# Calculated mean nearest-neighbour distance and band gap for crystals that contain tellurium

Listed here are 8 crystals that contain tellurium together with their mean nearest-neighbour distance and band gap, each obtained from a WC calculation in Quantum ESPRESSO.

```
crystal           mean nearest-neighbour distance (Å)  band gap (eV)
InTe (rock salt)                                 3.08          0.000
Na2Te (P6_3/mmc)                                 3.17          0.966
SnTe (CsCl type)                                 3.30          0.000
ZnTe (rock salt)                                 2.83          0.000
HgZnTe2 (P3m1)                                   2.69          0.000
KLiZnTe2 (I-4m2)                                 2.91          1.485
ZnCdTe2 (P3m1)                                   2.68          0.673
MgTe (rock salt)                                 2.96          0.511
```

Plotted against each other, the band gap and the mean nearest-neighbour distance of these crystals scatter without a clear trend.

WC typically underestimates band gaps compared with measurement.